**Table of ionisation energy, electron affinity and band gap for films that contain bismuth**

This exercise uses 18 films that contain bismuth. Their ionisation energy, electron affinity and band gap come from calculations with HSE06 in VASP 6.6.1. The structures used here come from an earlier relaxation with PBEsol.

| crystal | crystal structure | film | ionisation energy (eV) | electron affinity (eV) | band gap (eV) |
|---|---|---|---|---|---|
| BiVO4(110) | I4_1/amd | 10.3 Å | 8.5 | 4.8 | 3.7 |
| BiAsO4(001) | I4_1/a | 5.8 Å | 8.2 | 4.1 | 4.0 |
| Al2BiAs(11-20) | P3m1 | 4.2 Å | 5.6 | 3.4 | 2.2 |
| AgBiPI(11-20) | R3m | 8.1 Å | 5.3 | 4.1 | 1.2 |
| In4BiSbP2(11-20) | – | 9 Å, Bi at the surface | 4.9 | 3.5 | 1.5 |
| NbBiTe4(110) | Imma | 5.7 Å | 4.9 | 4.5 | 0.4 |
| BiP(11-20) | R3m | 12.2 Å | 4.8 | 4.3 | 0.5 |
| KMg3In2Bi3(100) | – | 7 Å, In at the surface | 4.7 | 4.2 | 0.5 |
| Ge2BiSbTe5(010) | Cm | 6.1 Å | 4.6 | 3.7 | 0.9 |
| BiSb(11-20) | R3m | 8.9 Å | 4.5 | 4.2 | 0.3 |
| Tl2BiSbSe4(010) | C2/m | 10.5 Å | 4.5 | 4.3 | 0.2 |
| Ga2BiSb(110) | – | 9 Å, Bi at the surface | 4.4 | 3.4 | 0.9 |
| Cd2BiAs(010) | – | 8 Å, Bi at the surface | 4.3 | 3.6 | 0.7 |
| Na6BiSb(11-20) | P-6m2 | 10.7 Å | 3.7 | 2.9 | 0.8 |
| Na2LiBi(10-10) | – | 9 Å, Li at the surface | 3.6 | 3.3 | 0.3 |
| Li3Bi(0001) | P6_3/mmc | 4.2 Å | 3.3 | 1.9 | 1.3 |
| Sr2Zn2BiAsF2(100) | – | 8 Å, Bi at the surface | 3.1 | 2.4 | 0.7 |
| Na3Bi(0001) | P6_3/mmc | 9.6 Å | 3.1 | 2.5 | 0.5 |

Crystals with a larger electron affinity mostly have a higher ionisation energy as well. Tl2BiSbSe4(010) has a larger electron affinity than Al2BiAs(11-20) (4.3 eV against 3.4 eV). Yet its ionisation energy is lower: 4.5 eV against 5.6 eV.

BiVO4(110) has the largest electron affinity in the table, 4.8 eV. The smallest electron affinity belongs to Li3Bi(0001), with 1.9 eV. The mean electron affinity is 2.9 eV for the 3 crystals that contain sodium. For the others it is 3.8 eV.